Nitrogen-doped crystals that contain oxygen: change in volume per atom, distance to the site's neighbours and gap between filled and empty levels

This section reports calculated change in volume per atom, distance to the site's neighbours and gap between filled and empty levels for 13 nitrogen-doped crystals that contain oxygen. All values come from PBEsol calculations carried out in the unnamed code.

| crystal | crystal structure | defect | change in volume (%) | mean distance to neighbours (Å) | gap between filled and empty levels (eV) |
|---|---|---|---|---|---|
| Ba3SnO | Pm-3m | N-doped, cell of 40 atoms | 0.28 | 2.6591 | 0.00 |
| BiSeO | I4/mmm | N-doped, cell of 30 atoms | 0.65 | 2.2873 | 0.00 |
| ZrO2 | I4_1/amd | N-doped, cell of 30 atoms | 0.57 | 2.1518 | 0.62 |
| ZrTiPb2O6 | Pmm2 | N-doped, cell of 40 atoms | 0.21 | 2.0739 | 0.12 |
| Li2MnO3 | C2/m | N-doped, cell of 36 atoms | 0.36 | 2.0435 | 0.25 |
| KNbO3 | Amm2 | N-doped, cell of 40 atoms | 0.53 | 2.0158 | 0.14 |
| TiO2 | Pbcn | N-doped, cell of 24 atoms | 0.96 | 2.0012 | 0.71 |
| Ba2TiSnO6 | Amm2 | N-doped, cell of 30 atoms | 0.40 | 1.9698 | 0.11 |
| Cu2PdO4 | I4_1/a | N-doped, cell of 28 atoms | -0.63 | 1.9003 | 0.00 |
| WPbO4 | I4_1/a | N-doped, cell of 24 atoms | -1.78 | 1.8387 | 0.00 |
| InCu7O4 | C2/m | N-doped, cell of 36 atoms | -1.53 | 1.8080 | 0.00 |
| NaCu7O4 | C2/m | N-doped, cell of 24 atoms | -0.47 | 1.8019 | 0.00 |
| SiO2 | P3_221 | N-doped, cell of 27 atoms | 0.67 | 1.7071 | 0.75 |

As a rule, though not without exceptions, the crystals with a larger change in volume per atom are also those with a larger gap between filled and empty levels. N-doped BiSeO and N-doped ZrTiPb2O6 illustrate an exception: the change in volume per atom of N-doped BiSeO (0.65 %) is larger than that of N-doped ZrTiPb2O6 (0.21 %), but the gap between filled and empty levels of N-doped BiSeO (0.00 eV) is smaller than that of N-doped ZrTiPb2O6 (0.12 eV). Splitting the table, the 3 entries that contain copper average 0.00 eV in gap between filled and empty levels, compared with 0.27 eV for the others.